Below are lattice thermal conductivity at 300 K and density of 10 crystals of two elements. None of the values is measured. They were computed in the unnamed plane-wave code with r2SCAN.

```
crystal             lattice thermal conductivity at 300 K (W/(m K))  density (g/cm³)
InN (wurtzite)                                                129.2              6.9
ZrO2 (Pca2_1)                                                   8.8              6.0
CdTe (zinc blende)                                              6.5              5.7
InSb (wurtzite)                                                13.5              5.6
InAs (wurtzite)                                                26.8              5.5
InP (P4_2/mnm)                                                 26.8              4.5
CuP2 (P2_1/c)                                                   2.9              4.3
Si3Sn (R3m)                                                    52.1              3.6
CaF2 (fluorite)                                                11.0              3.2
Si3Ge (R3m)                                                    79.8              3.1
```

In this set, the density does not follow the lattice thermal conductivity at 300 K in any clear way. Split the table by whether the crystals contain indium. The 4 that do average 5.6 g/cm³ in density. The rest average 4.3 g/cm³. The density spans from 3.1 g/cm³ for Si3Ge to 6.9 g/cm³ for InN.